The table lists the band gap, density and lattice parameter a of 6 crystals of space group P-43m that contain phosphorus, calculated with r2SCAN+D3(BJ) in GPAW.

| crystal | band gap (eV) | density (g/cm³) | a (Å) |
|---|---|---|---|
| In4PN3 | 0.00 | 6.27 | 5.2044 |
| Ga3BP4 | 1.37 | 3.99 | 5.2288 |
| AlGa3P4 | 1.91 | 3.68 | 5.4567 |
| GaB3P4 | 0.56 | 3.44 | 4.7775 |
| B4PN3 | 2.11 | 3.32 | 3.8739 |
| Al4PN3 | 0.18 | 3.00 | 4.6431 |

- The lattice parameter a and the density tend to increase together: crystals with a larger lattice parameter a mostly have a higher density.
- The trend is broken by AlGa3P4 and In4PN3. With 5.4567 Å, AlGa3P4 has a larger lattice parameter a than In4PN3 with 5.2044 Å, but the density of AlGa3P4 (3.68 g/cm³) is lower than that of In4PN3 (6.27 g/cm³).
- Although In4PN3 and Ga3BP4 are close in lattice parameter a, at 5.2044 Å and 5.2288 Å, their density values of 6.27 g/cm³ and 3.99 g/cm³ are clearly different.
- For the 3 crystals that contain gallium, the mean lattice parameter a is 5.1543 Å. The rest have a mean of 4.5738 Å.